### Crystals that contain scandium: calculated mean nearest-neighbour distance, formation energy and density

This table collects calculated mean nearest-neighbour distance, formation energy and density for 15 crystals that contain scandium, obtained with LDA in SIESTA. The mean atomic mass follows from the chemical formula alone.

| crystal | structure | mean nearest-neighbour distance (Å) | mean atomic mass (u) | formation energy (eV/atom) | density (g/cm³) |
|---|---|---|---|---|---|
| ScTaIn2As2 | F222 | 2.78 | 100.90 | -0.25 | 9.02 |
| LiSc2Ir | Heusler | 2.76 | 72.27 | -0.68 | 7.41 |
| Sc2Pb2Se5 | P-3m1 | 2.78 | 99.91 | -1.18 | 6.64 |
| ScInBN3 | P3m1 | 2.08 | 35.43 | -0.54 | 6.16 |
| Sc2Sb2Te3 | R-3m | 2.92 | 102.32 | -0.21 | 6.06 |
| Sc3Hf | P-6m2 | 3.07 | 78.34 | 0.01 | 5.96 |
| YSc4AlIn2N8 | C2/m | 2.21 | 39.84 | -1.78 | 5.79 |
| Ba3Sc2O5F2 | I4/mmm | 2.25 | 51.66 | -3.89 | 5.67 |
| Sc3InN | Pm-3m | 2.37 | 52.74 | -1.49 | 5.21 |
| YSc2N3 | C2/m | 2.25 | 36.81 | -2.45 | 5.11 |
| LiSc2Rh | Heusler | 2.77 | 49.94 | -0.58 | 5.04 |
| Y3Sc2Al3N8 | Cm | 2.01 | 34.35 | -2.01 | 4.82 |
| Sc2AlN3 | I4/mmm | 2.08 | 26.49 | -2.22 | 4.34 |
| MgScSe2I | I-4m2 | 2.62 | 70.82 | -1.38 | 4.20 |
| ScBN2 | P4/mmm | 2.07 | 20.95 | -0.54 | 3.90 |

Among these crystals, the density is highest for ScTaIn2As2 (9.02 g/cm³) and lowest for ScBN2 (3.90 g/cm³). Most crystals with a higher density also show a higher mean atomic mass. Compared with MgScSe2I, ScInBN3 goes against the tendency. Its density is higher (6.16 g/cm³ against 4.20 g/cm³), but its mean atomic mass is lower (35.43 u against 70.82 u). The lower density of MgScSe2I does not come from lighter atoms, since its atoms are the heavier ones. It comes from the room they take up. The volume per atom is 28.0 Å³ for MgScSe2I and 9.6 Å³ for ScInBN3. Since density is mass over volume per atom, this settles the comparison. A similar exception appears for LiSc2Ir relative to Sc2Sb2Te3. Its density is higher (7.41 g/cm³ against 6.06 g/cm³), while its mean atomic mass is lower (72.27 u against 102.32 u). The atoms of Sc2Sb2Te3 are heavier on average, yet it is the less dense of the two. Its atoms take up more room, with a volume per atom of 28.0 Å³ against 16.2 Å³ for LiSc2Ir. Density is mean atomic mass divided by volume per atom. The larger volume therefore accounts for the difference. With a density of 6.16 g/cm³, ScInBN3 is close to Sc2Sb2Te3 at 6.06 g/cm³. The mean atomic mass of ScInBN3, 35.43 u, differs clearly from the 102.32 u of Sc2Sb2Te3.